Calculations with PET-MAD-S 1.6 in UPET 0.3.1 yield the basal-plane lattice thermal conductivity at 300 K and mean nearest-neighbour distance of 16 crystals of three elements, which the table collects.

| crystal | basal-plane lattice thermal conductivity at 300 K (W/(m K)) | mean nearest-neighbour distance (Å) |
|---|---|---|
| K4ZnAs2 (R-3m) | 1.20 | 2.9045 |
| RbCaAs (P4/nmm) | 1.93 | 3.1458 |
| NaSrAs (P-62m) | 2.00 | 3.0826 |
| KLaTe2 (R-3m) | 2.88 | 3.3245 |
| Ba3SeS2 (P-3m1) | 4.31 | 3.2347 |
| ZnCd2Te3 (P3m1) | 4.89 | 2.7395 |
| SrMg2Sb2 (P-3m1) | 6.20 | 2.9769 |
| SrCaS2 (P4/mmm) | 10.08 | 2.9444 |
| MgZnSe2 (P3m1) | 15.63 | 2.4872 |
| LiAlO2 (P4_12_12) | 16.41 | 1.8010 |
| Sc3AlN4 (P-6m2) | 18.63 | 2.0951 |
| Sc3AlN4 (R-3m) | 20.00 | 2.1760 |
| GaIn2P3 (P3m1) | 37.98 | 2.4546 |
| Al2BAs3 (P3m1) | 49.10 | 2.2714 |
| AlGa2P3 (P3m1) | 54.57 | 2.3610 |
| MgMoN2 (P6_3/mmc) | 60.85 | 2.1249 |

The basal-plane lattice thermal conductivity at 300 K and the mean nearest-neighbour distance mostly move in opposite directions: crystals with a higher basal-plane lattice thermal conductivity at 300 K usually show a smaller mean nearest-neighbour distance. Compare AlGa2P3 and LiAlO2: the first has the higher basal-plane lattice thermal conductivity at 300 K, 54.57 W/(m K) against 16.41 W/(m K), but its mean nearest-neighbour distance is larger, 2.3610 Å against 1.8010 Å. Of the crystals in the table, MgMoN2 has the highest basal-plane lattice thermal conductivity at 300 K, 60.85 W/(m K), and K4ZnAs2 the lowest basal-plane lattice thermal conductivity at 300 K, 1.20 W/(m K). Averaged over the 5 crystals that contain aluminium, the basal-plane lattice thermal conductivity at 300 K is 31.74 W/(m K). Over the remaining crystals it is 13.45 W/(m K).